Band gaps calculated for crystals that contain selenium

The values in the table were obtained from optB88-vdW calculations in CP2K 2026.2 and cover the band gaps of 9 crystals that contain selenium. The geometries came from an earlier relaxation with PBE. The mean atomic mass was taken from the chemical formula and was not calculated.

```
crystal	band gap (eV)	mean atomic mass (u)
Cu3Se2 (P-42_1m)	0.0	69.7
BaZrSe3 (P6_3/mmc)	0.0	93.1
In2Pt10SeC (Pmmm)	0.0	162.2
Li4Ga3InSe8 (R3m)	0.0	61.5
Pb2SeS (R-3m)	0.4	131.4
Pb6SeS5 (C2/m)	0.5	123.5
Cd4SeS3 (P3m1)	0.6	78.1
Mg2Pb3Se5 (I4/mmm)	0.7	106.5
Cd4PbSe5 (Imm2)	1.1	105.2
```

The values did not reveal any clear link between the mean atomic mass and the band gap. The 4 crystals that contain lead had a mean band gap of 0.7 eV, against 0.1 eV for the remaining crystals.